Listed here are 9 crystals of space group Pm-3n together with their mean nearest-neighbour distance and density, which were obtained from r2SCAN+SOC calculations in the unnamed code. The mean atomic mass is not a calculated result but follows directly from the chemical formula.

\begin{tabular}{lrrr}
\hline
crystal & mean atomic mass (u) & mean nearest-neighbour distance (Å) & density (g/cm³) \\
\hline
Tl3Au & 202.53 & 3.07 & 12.7 \\
AuHg3 & 199.69 & 2.86 & 15.4 \\
V & 50.94 & 2.45 & 6.3 \\
Ta & 180.95 & 2.72 & 16.3 \\
In3Au & 135.36 & 2.95 & 9.6 \\
GaRe3 & 157.09 & 2.52 & 17.9 \\
Zr3Au & 117.66 & 2.83 & 9.4 \\
Ga3Au & 101.53 & 2.69 & 9.5 \\
Ti3Cu & 51.79 & 2.56 & 5.6 \\
\hline
\end{tabular}

Crystals with a larger mean nearest-neighbour distance tend to have a higher mean atomic mass as well. An exception is In3Au: its mean nearest-neighbour distance (2.95 Å) is larger than that of Ta (2.72 Å), yet its mean atomic mass, 135.36 u, is lower than that of Ta (180.95 u).